Net spin moment per atom and density of crystals that contain manganese

This table holds calculated net spin moment per atom and density for 7 crystals that contain manganese. The method is r2SCAN, the program VASP 6.6.1.

| crystal | net moment per atom (μB) | density (g/cm³) |
|---|---|---|
| CaMnO2 (Pmmn) | 1.250 | 4.27 |
| VMnO3 (R3c) | 1.200 | 5.01 |
| MnO2 (Pnnm) | 0.000 | 5.22 |
| Mn3Si (Cu3Au type) | 2.165 | 6.37 |
| Mn5SiB2 (I4/mcm) | 1.216 | 6.64 |
| Mn4Fe8Co3Ni (I4mm) | 2.603 | 7.76 |
| MnCoPt6 (P4/mmm) | 1.021 | 18.04 |

MnCoPt6 has the highest density, 18.04 g/cm³, and CaMnO2 the lowest, 4.27 g/cm³. The net spin moment per atom does not follow the density in any clear way here. The mean density is 4.83 g/cm³ among the 3 crystals that contain oxygen and 9.70 g/cm³ among the rest.